# Computed density and mean nearest-neighbour distance for crystals of space group Imm2

The following table gives calculated density and mean nearest-neighbour distance for 11 crystals of space group Imm2. The calculations used MACE-MPA-0 and were carried out in MACE. The mean atomic mass is listed for reference only. It is taken from the formula and was not calculated.

```
crystal       mean atomic mass (u)  density (g/cm³)  mean nearest-neighbour distance (Å)
TiSi4C5                       22.0              3.3                                1.919
Ge5C                          62.5              5.6                                2.160
CoNiPdSi6                     43.6              5.1                                2.351
Zn2CdHg2S5                    80.5              5.6                                2.439
Ga3In2As5                     81.3              5.2                                2.532
HfNb3O8                       48.8              6.5                                2.034
Si6Ge3Sn2C5                   42.7              4.6                                2.058
FeNiPt                       103.2             13.1                                2.597
Sn2SeS3                       68.8              4.6                                2.620
GaIn4AsP4                     72.8              4.6                                2.548
Ta2Sn2Pb4O13                  77.9              8.7                                2.092
```

In most rows, a larger mean nearest-neighbour distance is paired with a higher mean atomic mass. Treat this as a tendency, not a rule. When Sn2SeS3 and Zn2CdHg2S5 are compared, the tendency is reversed: Sn2SeS3 has the larger mean nearest-neighbour distance, 2.620 Å against 2.439 Å, yet its mean atomic mass is lower, 68.8 u against 80.5 u.

With almost equal mean nearest-neighbour distance, 2.597 Å for FeNiPt and 2.620 Å for Sn2SeS3, the two crystals still differ clearly in mean atomic mass, at 103.2 u and 68.8 u. The mean nearest-neighbour distance spans a range from 1.919 Å for TiSi4C5 up to 2.620 Å for Sn2SeS3.